We calculated the electron mean free path at 300 K, minimum optical phonon frequency, electron–phonon coupling constant and c-axis phonon-limited resistivity at 300 K of 13 crystals that contain carbon with PBEsol, using the unnamed plane-wave code, and the results are collected in the table.

| crystal | electron mean free path at 300 K (nm) | min. optical phonon at Γ (cm⁻¹) | electron–phonon coupling λ | c-axis phonon-limited resistivity at 300 K (μΩ cm) |
|---|---|---|---|---|
| Ti4InSnC2 (P-6m2) | 11.30 | 69.0 | 0.2 | 37.0 |
| HfTi2C3 (P-3m1) | 20.26 | 167.6 | 0.2 | 13.0 |
| HfTaAlC (P-6m2) | 8.65 | 59.6 | 0.3 | 33.6 |
| Ta3WC2 (P3m1) | 10.71 | 73.6 | 0.3 | 13.9 |
| Zr2GaC (P6_3/mmc) | 8.09 | 67.2 | 0.3 | 102.5 |
| TaNbVC2 (R3m) | 8.23 | 121.0 | 0.4 | 13.7 |
| HfAl2W3C2 (P3m1) | 6.86 | 60.1 | 0.4 | 461.9 |
| TaMo2SiC4 (P3m1) | 6.11 | 80.5 | 0.5 | 177.9 |
| Nb2V2CN3 (P3m1) | 3.20 | 136.2 | 0.5 | 411.6 |
| NbRuMoC (P-6m2) | 2.92 | 59.0 | 0.7 | 53.8 |
| Zr3C (R-3c) | 2.33 | 92.5 | 0.8 | 67.1 |
| TaNbSi2C4 (P3m1) | 2.42 | 58.5 | 1.0 | 90.4 |
| Zr2PC (P-3m1) | 2.13 | 175.7 | 1.3 | 94.3 |

We see no systematic link between the c-axis phonon-limited resistivity at 300 K and the minimum optical phonon frequency among these crystals.

These results say nothing about whether every crystal here can be made, and some of them exist only on paper.